Formation energies across crystals that contain barium

The rows hold 12 crystals that contain barium. Their formation energies are calculated values, obtained with RPA@r2SCAN in VASP. All crystal structures had been relaxed with r2SCAN before these calculations. Mean atomic mass comes from the formula alone, not from the calculations.

```
crystal                    mean atomic mass (u)  formation energy (eV/atom)
BaSiO3 (cubic perovskite)                  42.7                      -2.800
BaGeO3 (cubic perovskite)                  51.6                      -2.361
Ba2TiSnO6 (Fm-3m)                          53.7                      -2.952
BaTiS3 (cubic perovskite)                  56.3                      -1.914
BaTiS3 (P4mm)                              56.3                      -1.919
BaPH (R3m)                                 56.4                      -0.878
BaRuO3 (cubic perovskite)                  57.3                      -1.915
BaAsH (R3m)                                71.1                      -0.850
BaP (P-6m2)                                84.2                      -1.124
BaSbH (R3m)                                86.7                      -0.700
BaGe2 (CdI2 type)                          94.2                      -0.562
BaPt2B2 (I4/mmm)                          109.8                      -0.352
```

Mean atomic mass and formation energy go together, as a rule. A higher mean atomic mass mostly comes with a higher formation energy. Compare Ba2TiSnO6 with BaSiO3. The mean atomic mass is 53.7 u for Ba2TiSnO6 and 42.7 u for BaSiO3. The formation energy is -2.952 eV/atom and -2.800 eV/atom. So Ba2TiSnO6 has the higher mean atomic mass and yet the lower formation energy.